## Computed maximum atomic spin moment, work function and density of states near the Fermi level of films that contain titanium

Here we look at 6 films that contain titanium. For each one the table gives maximum atomic spin moment, work function and density of states near the Fermi level, calculated with PBEsol using Quantum ESPRESSO.

| crystal | crystal structure | film | max. spin moment of an atom (μB) | work function (eV) | DOS within 0.2 eV of the Fermi level (states/eV per atom) |
|---|---|---|---|---|---|
| Ti2Nb2SeO7(100) | – | 13 Å, Se at the surface | 0.110 | 5.075 | 0.498 |
| TiVO4(100) | I-4m2 | 7.5 Å | 0.729 | 4.644 | 0.403 |
| TiCrSb2(11-20) | P-3m1 | 8.1 Å | 3.145 | 4.398 | 0.648 |
| TiRuO4(010) | Cmmm | 13.2 Å | 0.492 | 5.642 | 0.542 |
| TiAu2(001) | I4/mmm | 4.2 Å | 0.286 | 5.119 | 1.315 |
| TiAl2Cu3(100) | – | 11 Å, Ti at the surface | 0.900 | 4.150 | 0.526 |

The work function and the maximum atomic spin moment tend to move in opposite directions. A crystal with a larger work function usually has a smaller maximum atomic spin moment. Not every pair fits. Compare TiRuO4(010) (work function 5.642 eV, maximum atomic spin moment 0.492 μB) with Ti2Nb2SeO7(100) (work function 5.075 eV, maximum atomic spin moment 0.110 μB). The work function is larger for TiRuO4(010), and yet the maximum atomic spin moment is larger. For the work function, the two ends of the range are TiRuO4(010) and TiAl2Cu3(100). TiRuO4(010) sits at the top with 5.642 eV, and TiAl2Cu3(100) sits at the bottom with 4.150 eV.